We calculated the maximum atomic spin moment and volume per atom of 11 crystals that contain rubidium with PBE+U, using VASP 6.6.1, and collected the results in this table.

| crystal | structure | max. spin moment of an atom (μB) | volume per atom (Å³) |
|---|---|---|---|
| Rb2Cr2Ni2O7 | P-31m | 1.98 | 13.1 |
| RbMgCrF7 | Cmcm | 2.12 | 13.4 |
| RbVSi3O9 | P-6c2 | 0.00 | 13.9 |
| Rb2Ni3CuF12 | R-3m | 1.66 | 14.9 |
| Rb2KNi2F7 | I4/mmm | 1.83 | 15.5 |
| Rb2CrSn3O9 | P6_3/mmc | 2.08 | 15.5 |
| RbSrCrO3 | Cmce | 2.81 | 17.5 |
| RbCrAsO4 | P-1 | 3.75 | 17.6 |
| CsRb2Mn2F9 | P6_3/mmc | 3.96 | 18.5 |
| Rb6FeGe2O8 | P-1 | 3.72 | 21.4 |
| Rb2EuIn7 | Cmcm | 6.76 | 32.3 |

In most cases, the crystals with a larger maximum atomic spin moment also show a larger volume per atom. Not every pair fits. The maximum atomic spin moment of RbMgCrF7 is larger than that of Rb2KNi2F7 (2.12 μB against 1.83 μB), and still the volume per atom of RbMgCrF7 is smaller (13.4 Å³ against 15.5 Å³). Rb2Cr2Ni2O7 and RbVSi3O9 also go against the trend. Rb2Cr2Ni2O7 has the larger maximum atomic spin moment (1.98 μB against 0.00 μB), yet its volume per atom is smaller (13.1 Å³ against 13.9 Å³). Among these, Rb2EuIn7 has the largest maximum atomic spin moment (6.76 μB) and RbVSi3O9 has the smallest maximum atomic spin moment (0.00 μB).